# Shear modulus, maximum zone-centre phonon frequency without LO shift, bulk modulus and minimum optical phonon frequency for a set of crystals of space group Pm

The table below gives the shear modulus, maximum zone-centre phonon frequency without LO shift, bulk modulus and minimum optical phonon frequency of 14 crystals of space group Pm, calculated with PET-OMat-S in UPET 0.3.1.

```
crystal      shear modulus (GPa)  max. phonon at Γ, no LO shift (cm⁻¹)  bulk modulus (GPa)  min. optical phonon at Γ (cm⁻¹)
Nb3VB4                    191.95                                 653.9              260.41                            205.9
ZrHfCN                    160.66                                 648.7              234.53                             92.0
Hf3MoSi4                   93.07                                 409.9              160.43                            115.4
Si5PbN8                    90.74                                 980.7              149.11                             74.2
Ni3PdRu4Si4                78.51                                 404.6              211.45                             99.8
PtIrSiGe                   72.86                                 387.8              175.91                             53.6
Ti4Al4NiCu3                71.15                                 503.2              119.62                             96.6
CoNi3Pt4Si8                70.28                                 433.4              170.54                             49.0
VPdSiGe                    61.84                                 383.1              136.95                            104.9
Pd2PtWSi4                  59.35                                 385.0              158.57                             79.5
Ni2Cu3Ag                   54.78                                 267.2              149.24                             80.0
AlIn2AsN4                  40.34                                 746.9              108.75                             67.5
Ni4CuAgSb2                 30.58                                 230.9              120.80                             58.1
NiCu4AgBi2                 25.21                                 207.1               90.59                             50.9
```

- The shear modulus and the bulk modulus tend to rise together: crystals with a higher shear modulus mostly show a higher bulk modulus.
- An exception can be seen in Si5PbN8, whose shear modulus (90.74 GPa) is higher than that of CoNi3Pt4Si8 (70.28 GPa), while its bulk modulus (149.11 GPa) is lower than that of CoNi3Pt4Si8 (170.54 GPa).
- Of the crystals in the table, Nb3VB4 has the highest shear modulus, at 191.95 GPa, and NiCu4AgBi2 has the lowest shear modulus, at 25.21 GPa.